Calculated formation energy, mean nearest-neighbour distance, minimum optical phonon frequency and effective electron mass for crystals of space group Imm2 that contain sulfur

We calculated the formation energy, mean nearest-neighbour distance, minimum optical phonon frequency and effective electron mass of 11 crystals of space group Imm2 that contain sulfur with r2SCAN, using the unnamed code. The results are collected in the table.

```
crystal     formation energy (eV/atom)  mean nearest-neighbour distance (Å)  min. optical phonon at Γ (cm⁻¹)  electron mass (mₑ)
Al2Se2S                          -1.09                                2.282                               95               0.379
Ga2Se2S                          -0.74                                2.304                               84               0.197
Zn3TeSeS                         -0.76                                2.446                               59               0.143
In2Se2S                          -0.70                                2.494                               56               0.171
Mg2Zn2CdS5                       -1.22                                2.406                               50               0.235
Cd3TeSeS                         -0.69                                2.645                               35               0.103
ZnCdHgS3                         -0.67                                2.450                               28               0.124
Cd2HgSeS2                        -0.61                                2.569                               28               0.083
MgHg2S3                          -0.70                                2.488                               25               0.129
BeHg2S3                          -0.52                                2.260                               23               0.134
CdHg2S3                          -0.42                                2.551                               23               0.045
```

Of the crystals in the table, Cd3TeSeS had the largest mean nearest-neighbour distance (2.645 Å) and BeHg2S3 the smallest mean nearest-neighbour distance (2.260 Å). As a tendency, a larger mean nearest-neighbour distance went with a smaller effective electron mass in this table. The trend did not hold for Mg2Zn2CdS5 and BeHg2S3: Mg2Zn2CdS5 had the larger mean nearest-neighbour distance (2.406 Å, against 2.260 Å for BeHg2S3), but its effective electron mass, 0.235 mₑ, was larger than that of BeHg2S3, 0.134 mₑ. Along Al2Se2S 2.282 Å, Ga2Se2S 2.304 Å, In2Se2S 2.494 Å, with one element stepping down its group, each step raised the mean nearest-neighbour distance.